Minimum direct gaps for a set of crystals of space group P3m1

We calculate the minimum direct gaps of 9 crystals of space group P3m1 with PBEsol, using GPAW, and collect the values in the table below. The column for mean atomic mass comes from the formula alone and not from the calculations.

```
crystal,mean atomic mass (u),minimum direct gap (eV)
Mg4GeSnO8,30,2.7
Zr2SiGeO8,34,3.9
Mg6TeS5,36,1.2
Si4PbC5,38,1.1
Sc2AsN,45,1.0
Mg3Cd3TeS5,58,0.2
Cd3Se2S,88,0.6
Mg2Zn3PbTe6,101,1.2
TlAu3IN,156,0.4
```

In most cases, a crystal with a higher mean atomic mass has a smaller minimum direct gap. The tendency does not hold for Mg2Zn3PbTe6 and Sc2AsN. With 101 u against 45 u, Mg2Zn3PbTe6 has the higher mean atomic mass, yet its minimum direct gap is larger: 1.2 eV against 1.0 eV. The minimum direct gap ranges from 0.2 eV for Mg3Cd3TeS5 to 3.9 eV for Zr2SiGeO8.